Crystals that contain titanium compared by maximum zone-centre phonon frequency without LO shift and density

For 15 crystals that contain titanium, maximum zone-centre phonon frequency without LO shift and density were calculated with PBE, using CP2K. The results are collected below. The mean atomic mass is not a calculated result. It follows from the chemical formula.

| crystal | mean atomic mass (u) | max. phonon at Γ, no LO shift (cm⁻¹) | density (g/cm³) |
|---|---|---|---|
| Ti2W3 (C2/m) | 129.5 | 238 | 13.30 |
| TiMoSe4 (Imma) | 76.6 | 278 | 5.89 |
| TiTaAl2 (P4/mmm) | 70.7 | 302 | 7.16 |
| TiTaAlW (F-43m) | 109.9 | 312 | 11.11 |
| TiVGe2 (Pmm2) | 61.0 | 328 | 6.52 |
| ZrTiSiGe (Pmmm) | 60.0 | 354 | 5.74 |
| Ti2SiGe (Pmmm) | 49.1 | 354 | 5.26 |
| Ti3NbSi2Ge2 (Pmmm) | 54.7 | 358 | 5.75 |
| TiTaSi2 (Pmmm) | 71.2 | 391 | 7.78 |
| HfTiN2 (P4/mmm) | 63.6 | 540 | 9.84 |
| TiMoN2 (P-6m2) | 43.0 | 583 | 7.17 |
| TiIrO4 (P2_1/c) | 50.7 | 626 | 8.51 |
| YTi2NbO8 (I-4) | 33.8 | 749 | 4.99 |
| Ti2GeO6 (C2) | 29.4 | 927 | 2.77 |
| TiSiO4 (F-43m) | 23.3 | 1045 | 1.85 |

TiSiO4 has the highest maximum zone-centre phonon frequency without LO shift in the table (1045 cm⁻¹), and Ti2W3 has the lowest maximum zone-centre phonon frequency without LO shift (238 cm⁻¹). Crystals with higher maximum zone-centre phonon frequencies without LO shift mostly have lower mean atomic masses. Compare HfTiN2 and Ti2SiGe. With 540 cm⁻¹, the maximum zone-centre phonon frequency without LO shift of HfTiN2 is higher than the 354 cm⁻¹ of Ti2SiGe, yet its mean atomic mass, 63.6 u, is higher than 49.1 u. Averaged over the 4 crystals that contain oxygen, the maximum zone-centre phonon frequency without LO shift is 837 cm⁻¹. For the remaining crystals it is 367 cm⁻¹.